### Calculated band gaps for crystals of space group Pnma

The values in the following table, the band gaps of 7 crystals of space group Pnma, were obtained from PBE0@PBE calculations in GPAW 26.7.0. The calculations use crystal structures that had already been relaxed with another method, rev-vdW-DF2. The mean atomic mass needs no calculation of the crystal, since it follows from the formula alone.

| crystal | band gap (eV) | mean atomic mass (u) |
|---|---|---|
| SnI2 | 3.11 | 124.2 |
| SnSe | 1.58 | 98.8 |
| Sb2Se3 | 1.88 | 96.1 |
| SnBr2 | 4.14 | 92.8 |
| SnCl2 | 4.64 | 63.2 |
| GeF2 | 6.00 | 36.9 |
| MoO3 | 4.04 | 36.0 |

The band gap ranges from 1.58 eV for SnSe up to 6.00 eV for GeF2. The mean atomic mass and the band gap largely run against each other: a higher mean atomic mass usually comes with a smaller band gap. One exception is SnCl2, which has a higher mean atomic mass than MoO3 (63.2 u against 36.0 u) but a larger band gap (4.64 eV against 4.04 eV). The series SnCl2 4.64 eV, SnBr2 4.14 eV, SnI2 3.11 eV changes only one element, each time for the next one down the group, and the band gap drops with every step.